Calculation of lattice parameter a, density, formation energy and band gap for crystals of space group Fm-3m that contain iodine

Calculated values of the lattice parameter a, density, formation energy and band gap are reported here for 7 crystals of space group Fm-3m that contain iodine. All calculations were carried out in the unnamed plane-wave code at the PBE level.

```
crystal      a (Å)  density (g/cm³)  formation energy (eV/atom)  band gap (eV)
Rb2HfI6    11.8286             4.46                      -1.344            2.1
Cs2ScCuI6  11.6834             4.73                      -1.225            1.5
Cs2SnI6    12.0429             4.36                      -1.058            0.3
K3MoI6     12.2879             3.49                      -0.992            1.4
Cs2AlCuI6  11.5213             4.85                      -0.948            0.0
Cs2InCuI6  11.7843             4.89                      -0.940            0.0
Cs2GaCuI6  11.5772             4.97                      -0.889            0.0
```

Of all entries, K3MoI6 has the largest lattice parameter a, at 12.2879 Å, while Cs2AlCuI6 has the smallest, at 11.5213 Å. Crystals with a higher density tend to have a smaller lattice parameter a. One exception is given by Cs2InCuI6, whose density (4.89 g/cm³) is higher than that of Cs2ScCuI6 (4.73 g/cm³) while its lattice parameter a (11.7843 Å) is larger than that of Cs2ScCuI6 (11.6834 Å).

Measured band gaps are usually larger than those calculated with PBE.